Results for sulfur-doped crystals: distance to the site's neighbours, change in volume per atom and substitution energy

Below are 19 sulfur-doped crystals with their distance to the site's neighbours, change in volume per atom and substitution energy, as calculated in UPET 0.3.1 with PET-MAD-S 1.6.

| crystal | crystal structure | defect | mean distance to neighbours (Å) | change in volume (%) | substitution energy (eV) |
|---|---|---|---|---|---|
| Al5GaSb2P4 | Cm | S-doped, cell of 24 atoms | 2.45 | -3.31 | -1.7 |
| Mg2BeCd2Te5 | R3m | S-doped, cell of 30 atoms | 2.52 | -2.55 | -0.9 |
| Al3SbAs2 | Imm2 | S-doped, cell of 30 atoms | 2.50 | -2.31 | -1.2 |
| AlIn3As2P2 | Cmm2 | S-doped, cell of 32 atoms | 2.61 | -0.38 | -0.6 |
| Ga4PN3 | P-43m | S-doped, cell of 32 atoms | 2.27 | -0.33 | -1.1 |
| GaAlAs2 | Cm | S-doped, cell of 32 atoms | 2.49 | -0.27 | -0.5 |
| SrPdP | P6_3/mmc | S-doped, cell of 24 atoms | 2.47 | -0.25 | -0.9 |
| CuCl | zinc blende | S-doped, cell of 32 atoms | 2.16 | -0.07 | 0.2 |
| Ga2PN | R3m | S-doped, cell of 28 atoms | 2.34 | -0.06 | -0.9 |
| Hf3TiC2N2 | P4mm | S-doped, cell of 32 atoms | 2.45 | 2.64 | 1.3 |
| Hf4CN3 | Pm-3m | S-doped, cell of 32 atoms | 2.46 | 2.68 | 0.8 |
| InN | zinc blende | S-doped, cell of 32 atoms | 2.50 | 2.83 | -1.2 |
| Zr3NbN4 | Cmmm | S-doped, cell of 32 atoms | 2.49 | 2.86 | 2.0 |
| Zr2HfCN2 | P-3m1 | S-doped, cell of 24 atoms | 2.45 | 2.96 | 0.3 |
| SiC | P6_3mc | S-doped, cell of 32 atoms | 2.22 | 3.05 | 2.1 |
| ZrHf2CN2 | P3m1 | S-doped, cell of 24 atoms | 2.44 | 3.16 | 0.5 |
| La2TiMoN4 | P-6m2 | S-doped, cell of 32 atoms | 2.55 | 3.29 | 0.6 |
| Ti2N | I4_1/amd | S-doped, cell of 30 atoms | 2.26 | 3.36 | 2.6 |
| Sc3AlN4 | Cmmm | S-doped, cell of 32 atoms | 2.39 | 3.81 | 1.7 |

There is a rough trend that the change in volume per atom is larger where the substitution energy is higher. S-doped GaAlAs2 and S-doped InN go the other way. Although the substitution energy of S-doped GaAlAs2 (-0.5 eV) is higher than that of S-doped InN (-1.2 eV), the change in volume per atom of S-doped GaAlAs2 (-0.27 %) is smaller than that of S-doped InN (2.83 %). The largest change in volume per atom in the table belongs to S-doped Sc3AlN4 (3.81 %), the smallest change in volume per atom to S-doped Al5GaSb2P4 (-3.31 %). If we split the table, the 11 crystals that contain nitrogen average 2.47 % in change in volume per atom, and the remaining ones -0.76 %. All defects here are neutral. Their energies assume that atoms are exchanged with the pure elements.